Crystals that contain manganese, calculated net spin moments per atom

The table below lists the net spin moments per atom of 9 crystals that contain manganese, calculated with PBEsol in Quantum ESPRESSO. The mean atomic mass was not a result of the calculations. It follows from the formula.

| crystal | structure | mean atomic mass (u) | net moment per atom (μB) |
|---|---|---|---|
| Mn2SeS | P-6m2 | 55 | 0.0 |
| MnAu | C2/m | 126 | 0.0 |
| Zr3Mn8Si | P3m1 | 62 | 0.0 |
| MnAl4FeMo6 | I4mm | 66 | 0.1 |
| MnS2 | Pa-3 | 40 | 0.3 |
| Sr2MnWO6 | Fm-3m | 51 | 0.3 |
| MnCd2Te2Se | Imm2 | 102 | 0.8 |
| Mn3Co2Ni4Pt3 | P2/m | 92 | 1.3 |
| Mn6ZnAgC2 | P4/mmm | 53 | 1.5 |

The mean atomic mass did not follow the net spin moment per atom in any clear way here.

Calculations of this kind do not show whether all of these crystals can be made, and some of them exist only on paper.